The following table contains calculated Fermi velocities for 7 crystals that contain selenium. The calculations used r2SCAN+D3(BJ) as implemented in GPAW 26.7.0. The structures used here had been relaxed previously with a separate method, PBE+D3(BJ). The column of mean atomic mass depends only on the formula of each crystal, not on the calculations.

| crystal | structure | mean Fermi velocity (×10⁵ m/s) | mean atomic mass (u) |
|---|---|---|---|
| GaAgSeS | R3m | 3.591 | 72 |
| ZnSe2 | CdI2 type | 6.773 | 74 |
| AgSe3 | P4/mmm | 11.115 | 86 |
| InSe | rock salt | 8.658 | 97 |
| InSe | NiAs type | 8.317 | 97 |
| AuSe3 | P4/mmm | 11.657 | 108 |
| AuSbSe2 | P4mm | 9.994 | 119 |

In general, the Fermi velocity is higher where the mean atomic mass is higher. InSe (rock salt) and AgSe3 are one exception. InSe (rock salt) has the higher mean atomic mass of the two, 97 u compared with 86 u, while its Fermi velocity, 8.658 ×10⁵ m/s, is lower than that of AgSe3, 11.115 ×10⁵ m/s. Of the crystals listed, AuSe3 has the highest Fermi velocity (11.657 ×10⁵ m/s) and GaAgSeS the lowest (3.591 ×10⁵ m/s).